**Calculated mean nearest-neighbour distance and shear modulus of crystals of space group P-42_1m**

The values in this table are calculated mean nearest-neighbour distance and shear modulus for 21 crystals of space group P-42_1m, obtained with MACE-MPA-0 as implemented in MACE. Whether each of these crystals can be made is not shown by such calculations. Some exist only on paper.

```
crystal	mean nearest-neighbour distance (Å)	shear modulus (GPa)
VSnO4	1.9633	87.2
TiNbO4	2.0120	74.0
Lu2Si3N4O3	1.7852	85.0
TiVO4	1.9506	86.1
HfGeO4	1.9449	99.8
RuPbO4	2.0131	30.3
MgAs2O6	1.8132	81.7
TaVO4	1.9838	90.1
Y2Si3N4O3	1.8056	93.0
HfNbO4	2.0545	72.9
SnSiO4	1.8408	127.5
Mg2Zn2TeSe2S	2.4904	20.6
ZrSiO4	1.8508	121.7
HfVO4	1.9597	90.2
MgSb2O6	1.9596	74.9
La2Si3N4O3	1.8232	81.4
SiGeO4	1.8001	166.2
TiRuO4	1.9689	66.8
NbVO4	1.9888	80.2
MgBi2O6	2.1162	45.1
TiSiO4	1.8173	151.8
```

SiGeO4 has the highest shear modulus, 166.2 GPa, while Mg2Zn2TeSe2S has the lowest, 20.6 GPa. Where the shear modulus is higher, the mean nearest-neighbour distance is mostly smaller. The tendency does not hold for ZrSiO4 and Lu2Si3N4O3. Although the shear modulus of ZrSiO4, 121.7 GPa, is higher than that of Lu2Si3N4O3, 85.0 GPa, its mean nearest-neighbour distance of 1.8508 Å is larger than the 1.7852 Å of Lu2Si3N4O3. Splitting the table gives a mean shear modulus of 118.1 GPa for the 7 crystals that contain silicon and 71.4 GPa for all others. In MgAs2O6 81.7 GPa, MgSb2O6 74.9 GPa, MgBi2O6 45.1 GPa, only one element changes, down its group, and the shear modulus drops with every step.